### Mean nearest-neighbour distance and formation energy in crystals of three elements from calculations

This table lists the mean nearest-neighbour distance and formation energy of 8 crystals of three elements. The values were calculated with PBE in Quantum ESPRESSO. The mean atomic mass depends only on the chemical formula. It is therefore not a calculated property.

```
crystal   structure  mean atomic mass (u)  mean nearest-neighbour distance (Å)  formation energy (eV/atom)
HfTi3O8        Immm                 37.51                               1.9736                       −3.13
Sr2Fe2O5     P4/mmm                 40.77                               2.0429                       −2.03
Zn3SnO4        P3m1                 47.36                               2.0361                       −1.25
Al2GaN3          Cm                 27.62                               1.9131                       −1.07
YZr3B8       P6/mmm                 37.42                               2.0721                       −0.90
CoMoSi         Pnma                 60.99                               2.3536                       −0.47
Be4TeSe7      F-43m                 59.70                               2.2701                       −0.29
CdSnN2          R3m                 64.78                               2.1081                        0.40
```

The table spans values of the mean nearest-neighbour distance from 1.9131 Å to 2.3536 Å. The top value is found for CoMoSi. The bottom value is found for Al2GaN3. The columns for mean nearest-neighbour distance and mean atomic mass show a trend. The mean atomic mass mostly increases as the mean nearest-neighbour distance increases. The trend does not hold for YZr3B8 and Zn3SnO4. YZr3B8 has a mean nearest-neighbour distance of 2.0721 Å, while Zn3SnO4 has 2.0361 Å. However, YZr3B8 has a mean atomic mass of 37.42 u, which is lower than the 47.36 u of Zn3SnO4.